Below we give the band gaps for 9 crystals that contain magnesium, as calculated with AM05 in SIESTA. All calculations use structures that we first relax with LDA. We derive the mean atomic mass from each formula, independently of the calculations.

<table>
<tr><th>crystal</th><th>mean atomic mass (u)</th><th>band gap (eV)</th></tr>
<tr><td>Mg2Sn (P-62m)</td><td>56</td><td>0.00</td></tr>
<tr><td>BaMg2 (P6_3/mmc)</td><td>62</td><td>0.00</td></tr>
<tr><td>Cs4Mg2SbAsI2 (Cm)</td><td>103</td><td>1.29</td></tr>
<tr><td>Cs8Mg4Sb3AsI4 (P1)</td><td>105</td><td>1.30</td></tr>
<tr><td>Cs8Mg4SbAs3I4 (P1)</td><td>101</td><td>1.30</td></tr>
<tr><td>Cs2MgAsI (Ima2)</td><td>98</td><td>1.30</td></tr>
<tr><td>Cs2MgSbI (Cc)</td><td>108</td><td>1.31</td></tr>
<tr><td>MgZnSe2 (P6_3mc)</td><td>62</td><td>1.99</td></tr>
<tr><td>MgSiN2 (Pna2_1)</td><td>20</td><td>4.38</td></tr>
</table>

We find no clear trend linking the mean atomic mass to the band gap across these crystals. The band gaps here follow AM05, which usually gives smaller values than measurement.